### Crystals that contain oxygen compared by degree of spin polarisation near the Fermi level and net spin moment per atom

The following table gathers the degree of spin polarisation near the Fermi level and net spin moment per atom of 11 crystals that contain oxygen. All values come from calculations with PBE, carried out in GPAW 26.7.0.

| crystal | degree of spin polarisation (%) | net moment per atom (μB) |
|---|---|---|
| BaMn2O3 (Cmmm) | 21.99 | 1.23 |
| LaCrSbO (P4/nmm) | 28.99 | 0.67 |
| BaSrCoNiO5 (Pmmm) | 87.62 | 0.48 |
| SrRuO3 (Imma) | 53.35 | 0.39 |
| BaCaRu2O6 (P4/mmm) | 1.05 | 0.33 |
| Sr2RuSnO6 (P4/mmm) | 63.64 | 0.20 |
| RuSnPb2O6 (I4/m) | 95.00 | 0.20 |
| Ba2ZnOsO6 (Fm-3m) | 94.06 | 0.20 |
| Ba2CaOsO6 (Fm-3m) | 84.08 | 0.20 |
| VPbO3 (cubic perovskite) | 34.56 | 0.13 |
| La2AlNiO6 (P4/mmm) | 1.15 | 0.02 |

Of the crystals in the table, RuSnPb2O6 has the highest degree of spin polarisation near the Fermi level, 95.00 %, and BaCaRu2O6 the lowest, 1.05 %. For these crystals, knowing the net spin moment per atom tells us little about the degree of spin polarisation near the Fermi level, since the two are not clearly related here.